Below are 10 crystals of space group P2_1/c. The density, band gap, mean nearest-neighbour distance and formation energy shown for them are r2SCAN results from VASP.

| crystal | density (g/cm³) | band gap (eV) | mean nearest-neighbour distance (Å) | formation energy (eV/atom) |
|---|---|---|---|---|
| Y2Si2O7 | 4.0 | 5.6 | 1.7416 | -3.555 |
| ZrS2 | 4.2 | 1.0 | 2.5469 | -1.756 |
| VO2 | 5.0 | 0.0 | 1.9131 | -2.594 |
| YNbO4 | 5.2 | 2.6 | 2.0104 | -3.413 |
| Ti2SiGe | 5.3 | 0.0 | 2.5030 | -0.711 |
| LuScAl2O6 | 5.5 | 3.7 | 1.8430 | -3.402 |
| Sr2TaInO6 | 7.0 | 4.7 | 2.1146 | -3.007 |
| HfSe2 | 8.0 | 0.9 | 2.6571 | -1.405 |
| HfSnO4 | 8.1 | 3.3 | 2.0644 | -2.870 |
| NiPtAs4 | 9.0 | 0.0 | 2.4128 | -0.425 |

In the table, NiPtAs4 has the highest formation energy. That value is -0.425 eV/atom. At the other end sits Y2Si2O7, with -3.555 eV/atom. Now compare the formation energy with the band gap. Crystals whose formation energy is higher mostly have a smaller band gap. This is a tendency, not a strict rule. Not every pair follows this. For Sr2TaInO6, the formation energy is -3.007 eV/atom, above the -3.413 eV/atom of YNbO4. But the band gap of Sr2TaInO6 is 4.7 eV, which is larger than the 2.6 eV of YNbO4.